## Point defects in crystals that contain hafnium: distance to the site's neighbours, change in volume per atom and maximum gap near the Fermi level

Calculations with LDA in the unnamed plane-wave code gave the distance to the site's neighbours, change in volume per atom and maximum gap near the Fermi level of 6 point defects in crystals that contain hafnium, which are collected in the table.

```
crystal     crystal structure                      defect  mean distance to neighbours (Å)  change in volume (%)  max. gap near the Fermi level (eV)
Hf3Ti3N4O6               Amm2   F-doped, cell of 48 atoms                           2.1401                  0.39                               1.996
Zr2HfTiO8                 I-4  In-doped, cell of 48 atoms                           2.0725                  0.70                               3.489
ZrHfSi2O8               I-4m2  Ga-doped, cell of 48 atoms                           1.7887                  1.42                               4.760
HfMnO3                    R3c  In-doped, cell of 40 atoms                           2.3270                  1.80                               0.569
ZrHfO4                  P-4m2                     12.5% N                           2.5020                  2.71                               1.764
Sr2HfSnO6                C2/m                     16.7% F                           2.2785                  8.47                               2.229
```

The largest maximum gap near the Fermi level in the table is that of Ga-doped ZrHfSi2O8, at 4.760 eV, and the smallest is that of In-doped HfMnO3, at 0.569 eV. A larger maximum gap near the Fermi level mostly goes together with a smaller distance to the site's neighbours in this table. ZrHfO4 with 12.5% N and In-doped HfMnO3 do not follow the tendency. The maximum gap near the Fermi level is 1.764 eV for ZrHfO4 with 12.5% N and 0.569 eV for In-doped HfMnO3, so larger for ZrHfO4 with 12.5% N, while the distance to the site's neighbours of ZrHfO4 with 12.5% N (2.5020 Å) is larger than that of In-doped HfMnO3 (2.3270 Å).